Crystals of space group P3m1: formation energy and maximum zone-centre phonon frequency without LO shift

For 7 crystals of space group P3m1, the table gives the formation energy and maximum zone-centre phonon frequency without LO shift, as calculated with PET-OMat-S in UPET 0.3.1.

```
crystal,formation energy (eV/atom),"max. phonon at Γ, no LO shift (cm⁻¹)"
Ga6PN5,-0.372,673
In7Pd2Sn3,-0.137,144
InAgAu2Sn,-0.108,130
V3Pd3Pt2Ge2,-0.041,270
Cd2SeS,-0.629,247
TiNbV2N4,-1.169,695
Rb5Ag3,0.099,108
```

The maximum zone-centre phonon frequency without LO shift tends to be lower where the formation energy is higher. Counterexample: V3Pd3Pt2Ge2 and In7Pd2Sn3. Formation energy: -0.041 eV/atom and -0.137 eV/atom. Maximum zone-centre phonon frequency without LO shift: 270 cm⁻¹ and 144 cm⁻¹. So V3Pd3Pt2Ge2 has the higher formation energy and yet the higher maximum zone-centre phonon frequency without LO shift. Of all entries, TiNbV2N4 has the highest maximum zone-centre phonon frequency without LO shift and Rb5Ag3 the lowest: 695 cm⁻¹ and 108 cm⁻¹.

Whether each of these crystals can actually be made is not established by the calculations, and some are known only on paper.